The table below lists the minimum direct gap and formation energy of 7 crystals of space group P3m1. All values were calculated with PBE in the unnamed plane-wave code.

```json
[
  {"crystal": "ZrSi3C4", "minimum direct gap (eV)": 0.908, "formation energy (eV/atom)": -0.095},
  {"crystal": "CdPbS2", "minimum direct gap (eV)": 1.893, "formation energy (eV/atom)": -0.493},
  {"crystal": "Cd3Sn3Se5S", "minimum direct gap (eV)": 0.977, "formation energy (eV/atom)": -0.414},
  {"crystal": "ZnPbS2", "minimum direct gap (eV)": 1.698, "formation energy (eV/atom)": -0.534},
  {"crystal": "HgPbS2", "minimum direct gap (eV)": 0.798, "formation energy (eV/atom)": -0.247},
  {"crystal": "YGa2N3", "minimum direct gap (eV)": 1.308, "formation energy (eV/atom)": -0.608},
  {"crystal": "Ga3As2P", "minimum direct gap (eV)": 0.523, "formation energy (eV/atom)": -0.364}
]
```

The minimum direct gap and the formation energy tended to move in opposite directions: where the minimum direct gap was larger, the formation energy was usually lower. An exception to this tendency was ZrSi3C4: its minimum direct gap was larger than that of Ga3As2P (0.908 eV against 0.523 eV), yet its formation energy was higher (-0.095 eV/atom against -0.364 eV/atom). No uniform direction of change in the minimum direct gap was found down the group, as the series ZnPbS2 1.698 eV, CdPbS2 1.893 eV, HgPbS2 0.798 eV showed.